**Table of density of states near the Fermi level and work function for films with (100) faces**

The following table summarises the density of states near the Fermi level and work function of 15 films with (100) faces, each calculated with LDA as implemented in CP2K. Before these calculations, the structures were relaxed with a different method, r2SCAN.

| crystal | crystal structure | film | DOS within 0.2 eV of the Fermi level (states/eV per atom) | work function (eV) |
|---|---|---|---|---|
| Ti2VMoN2(100) | Imm2 | 4.0 Å | 0.906 | 3.816 |
| Ti3CN2(100) | C2/m | 9.0 Å | 0.427 | 3.942 |
| In(100) | I4/mmm | 16.8 Å | 0.425 | 4.082 |
| Y4ScAs5(100) | I4/m | 9.0 Å | 0.064 | 4.266 |
| YNi2B2C(100) | I4/mmm | 5.3 Å | 0.515 | 4.273 |
| AlCuAg(100) | Imm2 | 7.6 Å | 0.251 | 4.441 |
| ZrAl3(100) | I4/mmm | 10.0 Å | 0.418 | 4.448 |
| In3SbTe2(100) | Immm | 6.5 Å | 0.554 | 4.550 |
| Ti2Ag2SiGe(100) | Pmn2_1 | 5.7 Å | 0.782 | 4.566 |
| MoAs2(100) | C2/m | 3.9 Å | 0.707 | 4.657 |
| AlCu(100) | C2/m | 7.6 Å | 0.426 | 4.712 |
| Mo2SiC(100) | Pmn2_1 | 6.0 Å | 0.507 | 4.822 |
| La2SbTe3(100) | P4/nmm | 11.1 Å | 0.483 | 4.860 |
| NiCu6(100) | C2/m | 12.4 Å | 0.433 | 5.002 |
| AlCu3(100) | Pmmn | 6.3 Å | 0.415 | 5.040 |

In this table, the work function and the density of states near the Fermi level show no clear relation to each other. The highest density of states near the Fermi level in the table belongs to Ti2VMoN2(100), with 0.906 states/eV per atom, and the lowest density of states near the Fermi level to Y4ScAs5(100), with 0.064 states/eV per atom. Although the work function of Y4ScAs5(100) (4.266 eV) is close to that of YNi2B2C(100) (4.273 eV), the two differ clearly in density of states near the Fermi level, with 0.064 states/eV per atom and 0.515 states/eV per atom.